For 6 sheets that contain iodine, the ionisation energy and electron affinity were computed at the r2SCAN+rVV10 level with the unnamed plane-wave code. The results are collected in the table.

```
crystal,form,ionisation energy (eV),electron affinity (eV)
NbI2O,3 layers,5.5,4.41
PbIBr,single layer,6.8,3.94
Y2GeI2,single layer,4.7,4.31
GeSnI2Br2,single layer,6.0,4.09
Cr2InFeI4O4,single layer,5.4,5.04
PbI2,3 layers,6.5,3.75
```

Where the ionisation energy is higher, the electron affinity is, as a rule, smaller. Against this trend, the electron affinity of NbI2O (4.41 eV) is larger than that of Y2GeI2 (4.31 eV), even though the ionisation energy of NbI2O (5.5 eV) is higher than that of Y2GeI2 (4.7 eV). The ionisation energy ranges from 4.7 eV for Y2GeI2 to 6.8 eV for PbIBr.